For 19 crystals of space group P-6m2, the table gives the Drude plasma energy, minimum optical phonon frequency and product of resistivity and mean free path as calculated in the unnamed code at the PBEsol level.

```
crystal	Drude plasma energy (eV)	min. optical phonon at Γ (cm⁻¹)	resistivity × mean free path (×10⁻¹⁶ Ω m²)
SrMgSi	2.09	95.2	32.978
Cu2SnSb	7.23	102.7	9.836
Sr2NiCuSb2	3.19	63.2	26.345
AlWC2	6.06	223.5	11.522
InCu2Sn	7.88	117.3	9.387
W2SiC	4.22	145.0	15.220
Mo2AlC	4.39	184.6	11.154
PtRu5	7.23	72.5	5.540
W2SiGe	3.73	145.1	18.997
NbMo2CN2	4.17	173.9	14.048
TiW2CN2	2.57	147.4	25.761
InCu2Sb	6.99	111.7	11.093
Cu2AgSb	7.61	87.2	7.928
AlCu2Ag	8.10	122.8	8.132
ZrNbN2	4.28	167.4	12.875
Ta2P3	3.17	108.0	21.283
Mo2AsN	5.11	178.8	9.460
ZrWSi2	4.71	149.2	10.516
TiWC2	3.96	257.6	10.673
```

Of all entries, TiWC2 has the highest minimum optical phonon frequency (257.6 cm⁻¹) and Sr2NiCuSb2 the lowest minimum optical phonon frequency (63.2 cm⁻¹). In this table the minimum optical phonon frequency and the Drude plasma energy show no clear relation. For the 6 entries that contain carbon, the mean minimum optical phonon frequency comes to 188.7 cm⁻¹. The other entries average 117.0 cm⁻¹.